Calculated ionisation energy, minimum direct gap and surface energy for films that contain potassium

The table below lists ionisation energy, minimum direct gap and surface energy for 15 films that contain potassium, calculated with PBE in the unnamed code.

| crystal | crystal structure | film | ionisation energy (eV) | minimum direct gap (eV) | surface energy (J/m²) |
|---|---|---|---|---|---|
| K4ZnP2(11-20) | R-3m | 11.3 Å | 2.70 | 0.568 | 0.29 |
| K2PtC2(11-20) | P-3m1 | 10.4 Å | 2.29 | 0.659 | 0.33 |
| K2NaAlAs2(010) | Ibam | 15.1 Å | 2.03 | 0.984 | 0.16 |
| KSbSe2(001) | P2/c | 6.3 Å | 4.86 | 1.103 | 0.11 |
| KBiS2(11-20) | R-3m | 10.4 Å | 4.39 | 1.239 | 0.42 |
| K2Au2GeSe4(010) | Fddd | 10.5 Å | 5.09 | 1.564 | 0.15 |
| K2SiPbTe4(010) | C2/m | 4.2 Å | 4.76 | 1.735 | -0.03 |
| CsKPtBr3Cl3(11-20) | R3m | 3.7 Å | 6.50 | 2.027 | 0.09 |
| KYS2(11-20) | R-3m | 10.1 Å | 4.45 | 2.047 | 0.68 |
| KSbO3(11-20) | R-3 | 8.2 Å | 6.21 | 2.195 | 0.57 |
| KLaHf2O6(100) | Imm2 | 11.7 Å | 5.88 | 3.769 | 0.96 |
| KCaCO3F(11-20) | P-6m2 | 12.9 Å | 5.70 | 3.942 | 0.42 |
| KBrO3(11-20) | R3m | 12.1 Å | 6.54 | 4.296 | 0.11 |
| RbKCl2(110) | P4/mmm | 9.8 Å | 6.05 | 4.735 | 0.11 |
| KAlF4(100) | I-4m2 | 11.0 Å | 8.82 | 6.175 | 0.17 |

KLaHf2O6(100) has the highest surface energy here, at 0.96 J/m², and K2SiPbTe4(010) the lowest, at -0.03 J/m². There is no clear link between ionisation energy and surface energy in this set. The 4 crystals that contain oxygen have a mean surface energy of 0.52 J/m², the others one of 0.23 J/m².